**Table of distance to the site's neighbours and substitution energy for point defects in crystals that contain hafnium**

For 13 point defects in crystals that contain hafnium, we worked out the distance to the site's neighbours and substitution energy. The method was PBEsol, and the program was VASP 6.6.1. The table shows the values.

| crystal | crystal structure | defect | mean distance to neighbours (Å) | substitution energy (eV) |
|---|---|---|---|---|
| HfZn2GeO6 | R3 | V-doped, cell of 40 atoms | 1.94 | -1.46 |
| HfSiSn2O8 | Cmm2 | Ge-doped, cell of 48 atoms | 1.95 | 0.39 |
| Hf3N4 | Fd-3m | Bi-doped, cell of 28 atoms | 2.20 | 6.01 |
| ZrHfTiN3 | P3m1 | Mo-doped, cell of 24 atoms | 2.21 | 3.06 |
| ZrHfN2 | P4/mmm | W-doped, −0.8% biaxial strain in the (001) plane, cell of 32 atoms | 2.23 | 3.67 |
| ZrHfO4 | Pc | Y-doped, cell of 24 atoms | 2.26 | 2.40 |
| HfNi2Si2 | I4/mmm | Pt-doped, cell of 25 atoms | 2.36 | 0.03 |
| Hf2TiN3 | Immm | Cl-doped, cell of 30 atoms | 2.45 | 4.90 |
| Hf6Ni16Ge7 | Fm-3m | Sn-doped, cell of 29 atoms | 2.46 | 0.99 |
| HfC | rock salt | Ge-doped, cell of 32 atoms | 2.47 | 3.16 |
| HfAu2 | I4/mmm | Nb-doped, cell of 27 atoms | 2.89 | 1.59 |
| Hf4CoIr3Sb4 | P-43m | Sn-doped, cell of 24 atoms | 2.94 | 0.67 |
| Hf2GaSb3 | P-4m2 | Pb-doped, cell of 24 atoms | 2.96 | 1.30 |

For these crystals, the substitution energy does not follow the distance to the site's neighbours in any clear way. Cl-doped Hf2TiN3 and Sn-doped Hf6Ni16Ge7 have almost the same distance to the site's neighbours, 2.45 Å and 2.46 Å. But their substitution energy is clearly different: 4.90 eV for Cl-doped Hf2TiN3 and 0.99 eV for Sn-doped Hf6Ni16Ge7. All defects here are neutral. The energies assume that atoms are exchanged with the pure elements.